**Electron affinity and band gap of films with (11-20) faces**

In this section I turn to 12 films with (11-20) faces. Their electron affinity and band gap, as listed below, come from calculations with HSE06 that I carried out in VASP. The atomic positions and cell shapes are those obtained by an earlier relaxation with r2SCAN.

```
crystal            crystal structure              film  electron affinity (eV)  band gap (eV)
NaBiO3(11-20)                    R-3             5.6 Å                     5.3            2.5
ScAlN2(11-20)                    R3m             9.8 Å                     1.9            3.0
In2SbAs(11-20)                  P3m1             8.9 Å                     3.8            1.5
Ga4BSb2As3(11-20)                R3m             4.0 Å                     3.6            2.0
MnZnS2(11-20)                   P3m1             3.8 Å                     3.2            3.1
In3P2N(11-20)                   P3m1             7.9 Å                     4.3            1.5
Ge(11-20)                   P6_3/mmc  10.0 Å, H-capped                     3.1            1.7
CdSiSbN(11-20)                  P3m1             9.8 Å                     3.7            1.4
Pb2TeS(11-20)                   R-3m             8.7 Å                     3.3            1.7
Cs3K2AgSb2(11-20)               R-3m             9.3 Å                     2.1            0.6
ZnHgSe2(11-20)                   R3m            10.4 Å                     4.3            1.7
In5Sb3As2(11-20)                 R3m             4.5 Å                     3.5            1.8
```

Between electron affinity and band gap the table shows no evident connection. The 5 crystals that contain antimony have a mean band gap of 1.5 eV, the others one of 2.2 eV.